# Table of computed mean nearest-neighbour distance and density for crystals that contain tantalum

Calculations with PET-OMAD-S in UPET 0.3.1 provided the mean nearest-neighbour distance and density of the 13 crystals that contain tantalum collected in the following table. The mean atomic mass requires no calculation of the crystal, since it is fixed by the chemical formula.

```
crystal,mean nearest-neighbour distance (Å),density (g/cm³),mean atomic mass (u)
Na2TaNbO6 (R3),2.0198,5.79,42
Ta3NbO10 (Pmm2),1.9223,7.62,57
HfTaVC3 (Imm2),2.1663,11.58,74
TaVH (Cm),1.8218,11.67,78
TiTa2WSi4Ge4 (C222),2.5667,9.37,83
TaCo2Rh (P4/mmm),2.5972,13.34,100
Ta2SiC (R-3m),2.3092,12.15,100
Ta6AlSnC4 (P-6m2),2.3015,13.16,107
Ta4C3 (R3m),2.1845,14.92,109
ZrTiTa2Ir4Si4 (Pm),2.4896,12.96,115
TaV (Cmmm),2.6379,12.46,116
TiTa2 (Cmcm),2.7884,13.21,137
Ta2Pd5Ir5 (P2/c),2.6900,17.50,155
```

- The mean atomic mass and the density vary largely in the same direction: a higher mean atomic mass usually coincides with a higher density.
- TaV and TaCo2Rh do not follow the tendency. The mean atomic mass is 116 u for TaV and 100 u for TaCo2Rh, so higher for TaV, while the density of TaV (12.46 g/cm³) is lower than that of TaCo2Rh (13.34 g/cm³).
- The lower density of TaV compared with TaCo2Rh, despite its heavier atoms, follows from its greater volume per atom, 15.4 Å³ as opposed to 12.5 Å³. Density being mean atomic mass over volume per atom, the additional space more than compensates for the greater mass.
- Another exception concerns TiTa2, whose mean atomic mass of 137 u is higher than the 109 u of Ta4C3, while its density of 13.21 g/cm³ is nonetheless lower than the 14.92 g/cm³ of Ta4C3.
- TiTa2 has heavier atoms than Ta4C3 and is nevertheless less dense. The explanation lies in the volume per atom, which is 17.2 Å³ for TiTa2 and 12.1 Å³ for Ta4C3, since density is the ratio of mean atomic mass to volume per atom.
- The density ranges from 5.79 g/cm³ for Na2TaNbO6 to 17.50 g/cm³ for Ta2Pd5Ir5.